Exercise: basal-plane product of resistivity and mean free path, Young's modulus and phonon-limited resistivity at 300 K of crystals that contain rhodium

The table lists 15 crystals that contain rhodium together with their basal-plane product of resistivity and mean free path, Young's modulus and phonon-limited resistivity at 300 K. All values were calculated with PBEsol in the unnamed code.

```
crystal,structure,basal-plane product of resistivity and mean free path (×10⁻¹⁶ Ω m²),Young's modulus (GPa),resistivity from phonons at 300 K (μΩ cm)
In3Rh2,P-3m1,9.191,128,15
Ta2CuRh,I4/mmm,7.072,158,21
Ti3Rh2Mo,P4/mmm,11.000,160,29
Al2RhIr,P3m1,6.116,172,15
TiAl2Rh,P4/mmm,8.576,180,24
TaAl3Rh2,P4mm,23.665,195,56
AlRh,NiAs type,8.848,201,9
Cu2PtRh,P4mm,6.029,221,14
AlNiRh,P3m1,7.272,236,10
NbAlCuRh,P4mm,8.137,239,27
AlRh2W,P4/mmm,13.426,376,8
TaCo2Rh,P4/mmm,10.004,391,11
Rh2WMo,P4/mmm,6.981,426,7
PtRhRu2,P4mm,3.937,456,10
PtRhIr2,P4mm,4.226,456,7
```

Next we compare the Young's modulus with the phonon-limited resistivity at 300 K. Crystals with a higher Young's modulus mostly have a lower phonon-limited resistivity at 300 K. An example against the trend is TaAl3Rh2 compared with In3Rh2. With 195 GPa against 128 GPa, TaAl3Rh2 has the higher Young's modulus. Its phonon-limited resistivity at 300 K, however, is higher: 56 μΩ cm against 15 μΩ cm.

We find the same kind of exception for NbAlCuRh and Al2RhIr. Here NbAlCuRh has the higher Young's modulus, 239 GPa compared with 172 GPa. Its phonon-limited resistivity at 300 K should then follow the tendency. Instead, the phonon-limited resistivity at 300 K of NbAlCuRh is higher, at 27 μΩ cm compared with 15 μΩ cm for Al2RhIr. The mean Young's modulus depends on the group. It is 378 GPa for the 3 crystals that contain platinum. It is 238 GPa for those that do not.